## Net spin moment per atom, formation energy and density of crystals that contain zinc

For 12 crystals that contain zinc, net spin moment per atom, formation energy and density were calculated with PBEsol using VASP. The results are tabulated below.

| crystal | structure | net moment per atom (μB) | formation energy (eV/atom) | density (g/cm³) |
|---|---|---|---|---|
| ZnCoTe2 | P4/mmm | 0.0 | 0.0822 | 7.88 |
| MnZnTeSe | Cm | 0.0 | -0.1844 | 6.65 |
| Mn2Zn2SbAs | P4mm | 0.0 | 0.0464 | 7.81 |
| Zn2CoAu | P4/mmm | 0.0 | -0.1040 | 12.10 |
| ZnCuSi2O6 | R3 | 0.1 | -2.0470 | 5.21 |
| ZnCdNi4O8 | F-43m | 0.3 | -0.9692 | 6.25 |
| ZnCo3Au3Pd | P4mm | 0.7 | 0.0874 | 14.06 |
| Mn4ZnO8 | R-3m | 0.8 | -1.6384 | 5.04 |
| ZnFe3C | Pm-3m | 0.8 | -0.0432 | 7.86 |
| ZnCr2S4 | spinel | 0.9 | -0.7623 | 4.10 |
| Mn2Zn4FePt | Pmmm | 1.1 | -0.0789 | 9.88 |
| Eu2ZnAl3 | R-3m | 2.3 | -0.4227 | 6.08 |

ZnCo3Au3Pd has the highest formation energy in the table, 0.0874 eV/atom. The lowest formation energy, -2.0470 eV/atom, belongs to ZnCuSi2O6. In most cases, the formation energy increases as the density does.

One exception is Zn2CoAu compared with Mn2Zn2SbAs: its density is higher (12.10 g/cm³ against 7.81 g/cm³), but its formation energy is lower (-0.1040 eV/atom against 0.0464 eV/atom). The mean formation energy is -1.5515 eV/atom for the 3 crystals that contain oxygen and -0.1533 eV/atom for the remainder.